Below are 10 crystals of space group P-6 with their elastic constant C13, bulk modulus, maximum zone-centre phonon frequency without LO shift and Young's modulus. I computed every value in UPET at the PET-OMat-S level.

| crystal | C13 (GPa) | bulk modulus (GPa) | max. phonon at Γ, no LO shift (cm⁻¹) | Young's modulus (GPa) |
|---|---|---|---|---|
| Ni3Ir3Si2Ge | 190.0 | 220 | 393.43 | 193.1 |
| Ta2CrN3 | 172.3 | 275 | 653.14 | 307.2 |
| Ni3Pd3Si2Ge | 150.7 | 173 | 376.05 | 156.4 |
| VRu4Ge | 143.1 | 186 | 336.26 | 171.8 |
| Ti3Co3Si2Ge | 133.8 | 173 | 408.21 | 227.9 |
| Zr5HfO6 | 123.7 | 154 | 545.20 | 273.2 |
| Ta2VP3 | 103.5 | 142 | 408.74 | 97.5 |
| Hf3Si3N8 | 90.6 | 154 | 938.21 | 118.7 |
| SrHfZn6Ge3 | 45.6 | 70 | 211.21 | 83.6 |
| Mg3Hg3As2P | 35.8 | 51 | 261.28 | 24.5 |

I find the highest elastic constant C13 for Ni3Ir3Si2Ge (190.0 GPa) and the lowest elastic constant C13 for Mg3Hg3As2P (35.8 GPa). Crystals with a higher bulk modulus mostly have a higher elastic constant C13 as well. Against this tendency, the elastic constant C13 of Ta2CrN3 (172.3 GPa) is lower than that of Ni3Ir3Si2Ge (190.0 GPa), although Ta2CrN3 has a higher bulk modulus (275 GPa against 220 GPa). Averaged over the 3 crystals that contain hafnium, the elastic constant C13 is 86.6 GPa. For the rest it is 132.7 GPa.